**Distance to the site's neighbours, maximum atomic spin moment, change in volume per atom and gap between filled and empty levels for point defects in crystals that contain tin**

For a first look at point defects in crystals that contain tin, the table shows the distance to the site's neighbours, maximum atomic spin moment, change in volume per atom and gap between filled and empty levels of 6 of them, as calculated with PBE in VASP 6.6.1.

| crystal | crystal structure | defect | mean distance to neighbours (Å) | max. spin moment of an atom (μB) | change in volume (%) | gap between filled and empty levels (eV) |
|---|---|---|---|---|---|---|
| Tl2SnAs2S6 | P-3 | Pb-doped, cell of 33 atoms | 2.70 | 0.1 | 0.831 | 0.00 |
| Mg2SiSnN4 | C2 | Al-doped, cell of 32 atoms | 1.92 | 0.1 | -1.997 | 0.00 |
| Ba2ZrSnO6 | Fm-3m | V-doped, cell of 40 atoms | 2.01 | 1.0 | -1.950 | 0.00 |
| SiSnC2 | P6_3mc | 25% Bi | 2.53 | 0.4 | 7.205 | 0.04 |
| HfSn3O8 | P2/m | 12.5% N | 2.14 | 0.6 | 1.863 | 0.66 |
| Al2Ga2SnO8 | C2/m | 6.25% P | 2.34 | 0.4 | 7.656 | 0.81 |

There is a tendency here: a larger gap between filled and empty levels usually goes along with a larger change in volume per atom. HfSn3O8 with 12.5% N and SiSnC2 with 25% Bi go against this. With 0.66 eV, HfSn3O8 with 12.5% N has the larger gap between filled and empty levels (for SiSnC2 with 25% Bi it is 0.04 eV), but the change in volume per atom of HfSn3O8 with 12.5% N, 1.863 %, is smaller than that of SiSnC2 with 25% Bi, 7.205 %.